**Calculated ionisation energy and minimum direct gap of films that contain lithium**

Using CP2K and PBE+D3(BJ), we calculated the ionisation energy and minimum direct gap of 8 films that contain lithium, and the table that follows lists them for each crystal. Before these calculations, all structures were relaxed with a different method, PBE.

<table>
<tr><th>crystal</th><th>crystal structure</th><th>film</th><th>ionisation energy (eV)</th><th>minimum direct gap (eV)</th></tr>
<tr><td>LiCl(10-10)</td><td>wurtzite</td><td>13.6 Å</td><td>7.6</td><td>5.7</td></tr>
<tr><td>CsLiTeO4(100)</td><td>I-4</td><td>9.1 Å</td><td>6.7</td><td>2.7</td></tr>
<tr><td>LiAlS2(11-20)</td><td>R3m</td><td>5.7 Å</td><td>6.2</td><td>2.0</td></tr>
<tr><td>LiAlO2(11-20)</td><td>R-3m</td><td>8.5 Å</td><td>5.9</td><td>3.5</td></tr>
<tr><td>Li5Zn7Cu2P7(110)</td><td>–</td><td>14 Å, Cu at the surface</td><td>4.8</td><td>0.6</td></tr>
<tr><td>Li5Zn7Ag2P7(110)</td><td>–</td><td>14 Å, Ag at the surface</td><td>4.6</td><td>0.6</td></tr>
<tr><td>LiZnP(110)</td><td>–</td><td>14 Å, Li at the surface</td><td>4.2</td><td>1.3</td></tr>
<tr><td>Li5Zn7In2P7(110)</td><td>–</td><td>14 Å, In at the surface</td><td>3.9</td><td>1.0</td></tr>
</table>

Of all the crystals here, LiCl(10-10) has the highest ionisation energy (7.6 eV), while Li5Zn7In2P7(110) has the lowest (3.9 eV). As a rule, though not without exceptions, the crystals whose ionisation energy is higher are also those whose minimum direct gap is larger. Not every pair follows the trend. Compare Li5Zn7Cu2P7(110) and LiZnP(110): the ionisation energy is 4.8 eV for Li5Zn7Cu2P7(110) and 4.2 eV for LiZnP(110), while the minimum direct gap is 0.6 eV and 1.3 eV, so here the minimum direct gap is smaller for the crystal whose ionisation energy is higher. If we split the table into the 4 crystals that contain zinc and the remaining ones, the mean ionisation energy is 4.4 eV for the first group and 6.6 eV for the second.